Density and volume per atom for a set of crystals of two elements

Listed below are 14 crystals of two elements. For each, the density and volume per atom were obtained by calculation with HISS in the unnamed code.

```
crystal,structure,density (g/cm³),volume per atom (Å³)
GaBi,rock salt,9.00,25.715
TiW3,Fm-3m,15.92,15.634
GaAs,rock salt,6.45,18.628
HfN,NiAs type,13.90,11.498
Zr2N,Pnnm,6.84,15.886
BaSn5,P6/mmm,6.77,29.881
HfMo2,cubic Laves,11.56,17.738
W3Mo,Fm-3m,17.19,15.639
VW3,Fm-3m,16.68,14.991
Mg2Ge3,C2/m,4.58,19.310
GaN,wurtzite,6.24,11.136
ZnTe,zinc blende,5.63,28.478
AlN,wurtzite,3.33,10.234
HfW2,cubic Laves,16.70,18.105
```

- No systematic dependence of the density on the volume per atom can be discerned among the crystals listed.
- The density of a crystal equals its mean atomic mass divided by its volume per atom. With the mass in u and the volume in Å³, the quotient is multiplied by 1.6605 to give g/cm³.
- The 4 crystals that contain nitrogen have a mean volume per atom of 12.188 Å³. For the remaining crystals the mean is 20.412 Å³.
- Of all crystals listed, BaSn5 has the largest volume per atom (29.881 Å³) and AlN the smallest (10.234 Å³).